Calculated density of states near the Fermi level, work function and maximum atomic spin moment for films with (001) faces

Here are 7 films with (001) faces, each with its density of states near the Fermi level, work function and maximum atomic spin moment. None of these numbers is measured. They come from PBE calculations that I ran in VASP. The structures themselves come from an earlier relaxation with PBEsol.

| crystal | crystal structure | film | DOS within 0.2 eV of the Fermi level (states/eV per atom) | work function (eV) | max. spin moment of an atom (μB) |
|---|---|---|---|---|---|
| Ni(001) | fcc | 3.5 Å | 1.599 | 5.0 | 0.692 |
| Co2PtSi(001) | – | 9 Å, Si at the surface | 1.092 | 5.0 | 1.186 |
| CoCu2(001) | I4/mmm | 22.0 Å | 0.829 | 4.6 | 1.608 |
| Co3Ni(001) | – | 14 Å, Ni at the surface | 1.212 | 4.8 | 1.651 |
| MnAlGe(001) | – | 12 Å, Al at the surface | 0.474 | 4.6 | 2.035 |
| FeCo(001) | Imma | 15.9 Å | 0.767 | 4.9 | 2.815 |
| Fe(001) | bcc | 12.9 Å | 1.163 | 3.9 | 2.888 |

The maximum atomic spin moment and the work function largely move against each other: the larger the one, the smaller the other, as a rule. The tendency does not hold for FeCo(001) compared with CoCu2(001). Although the maximum atomic spin moment of FeCo(001) is larger (2.815 μB against 1.608 μB), its work function, 4.9 eV, is larger than the 4.6 eV of CoCu2(001). The largest maximum atomic spin moment in the table belongs to Fe(001), at 2.888 μB, and the smallest to Ni(001), at 0.692 μB.